Crystals of space group R3m: formation energy, effective electron mass and band gap

Below are 7 crystals of space group R3m. For each one the formation energy, effective electron mass and band gap were calculated with PBE+D3(BJ), using Quantum ESPRESSO 7.5.

```
crystal    formation energy (eV/atom)  electron mass (mₑ)  band gap (eV)
In8TeSe6S                      -0.459                 0.1           0.32
ZnPbSe2                        -0.364                 0.2           0.63
SnPbP2                          0.121                 0.4           0.47
LiPNF                          -1.226                 0.6           1.14
LiBiNF                         -1.017                 0.7           1.45
LiSbNF                         -1.103                 0.7           1.38
LuTlAsCl                       -1.195                 0.7           1.77
```

As a rule, the effective electron mass is larger in the crystals whose band gap is larger. The rule is not strict. The trend fails for ZnPbSe2 and SnPbP2. Their band gap values are 0.63 eV and 0.47 eV. Their effective electron mass values are 0.2 mₑ and 0.4 mₑ. The effective electron mass of ZnPbSe2 is smaller, although its band gap is larger. The mean band gap is 1.32 eV for the 3 crystals that contain fluorine. For the others it is 0.80 eV.